## Calculated formation energy and density of crystals of space group Cmmm

Below are 12 crystals of space group Cmmm. Their formation energy and density come from rev-vdW-DF2 calculations run in VASP 6.6.1. The mean atomic mass is not a calculated result. It follows directly from the formula.

\begin{tabular}{lrrr}
\hline
crystal & formation energy (eV/atom) & density (g/cm³) & mean atomic mass (u) \\
\hline
AlAuH4 & 0.227 & 5.7 & 38 \\
LiFeH4 & 0.056 & 2.5 & 11 \\
InAuH4 & 0.342 & 6.8 & 53 \\
TlAuH4 & 0.346 & 8.5 & 68 \\
InCd & 0.030 & 7.7 & 114 \\
YAuH4 & -0.170 & 7.4 & 48 \\
VI2Cl2 & -1.006 & 4.4 & 75 \\
CuBiH4 & 0.511 & 6.7 & 46 \\
GaAuH4 & 0.294 & 6.5 & 45 \\
NbBO4 & -2.079 & 4.9 & 28 \\
HfAg2MoF12 & -2.574 & 4.9 & 45 \\
Nb3Cu & 0.032 & 8.6 & 86 \\
\hline
\end{tabular}

- The highest density in the set belongs to Nb3Cu at 8.6 g/cm³, the lowest to LiFeH4 at 2.5 g/cm³.
- Crystals with a higher density mostly have a higher mean atomic mass as well, though not in every case.
- CuBiH4 and VI2Cl2 go the other way. Although the density of CuBiH4 is higher (6.7 g/cm³ versus 4.4 g/cm³), its mean atomic mass of 46 u is lower than the 75 u found for VI2Cl2.
- VI2Cl2 has the heavier atoms but still the lower density. This follows from the larger volume per atom in VI2Cl2: 28.2 Å³, against 11.4 Å³ in CuBiH4. Density is mean atomic mass over volume per atom, and the volume difference outweighs the mass difference.
- Replacing one element by the next heavier one of its group raises the density each time: AlAuH4 5.7 g/cm³, GaAuH4 6.5 g/cm³, InAuH4 6.8 g/cm³, TlAuH4 8.5 g/cm³.